Change in volume per atom, substitution energy and gap between filled and empty levels of point defects in crystals that contain fluorine

For 10 point defects in crystals that contain fluorine I have computed the change in volume per atom, substitution energy and gap between filled and empty levels with PBE, using VASP. The results are collected in the table below.

| crystal | crystal structure | defect | change in volume (%) | substitution energy (eV) | gap between filled and empty levels (eV) |
|---|---|---|---|---|---|
| CaMgF4 | P4/mmm | Bi-doped, cell of 24 atoms | 4.067 | 7.8 | 0.00 |
| RbAlF4 | P4/mbm | Zn-doped, cell of 24 atoms | 2.276 | 7.7 | 0.04 |
| Li6ClF5 | P2/m | O-doped, cell of 24 atoms | -2.360 | 4.0 | 0.00 |
| BaSrCl2F2 | Imma | Se-doped, cell of 24 atoms | 1.492 | 3.3 | 0.34 |
| Sc2H3F3 | R32 | Cl-doped, cell of 32 atoms | -1.665 | 2.8 | 3.22 |
| KAuF4 | I4/mcm | Cl-doped, cell of 24 atoms | 4.604 | 1.5 | 2.06 |
| K2NiF4 | I4/mmm | Cu-doped, cell of 28 atoms | 1.081 | 0.7 | 0.00 |
| K2MgZnF6 | Fm-3m | Cs-doped, cell of 30 atoms | 2.342 | 0.6 | 5.40 |
| BaSrF4 | R-3m | Ca-doped, cell of 24 atoms | -1.918 | 0.3 | 6.34 |
| KNaTiF6 | F-43m | Ba-doped, cell of 36 atoms | 0.551 | -1.4 | 0.00 |

For these crystals, substitution energy and change in volume per atom seem to vary independently of one another. I treat all defects as neutral, and I give their energies for atoms exchanged with the pure elements.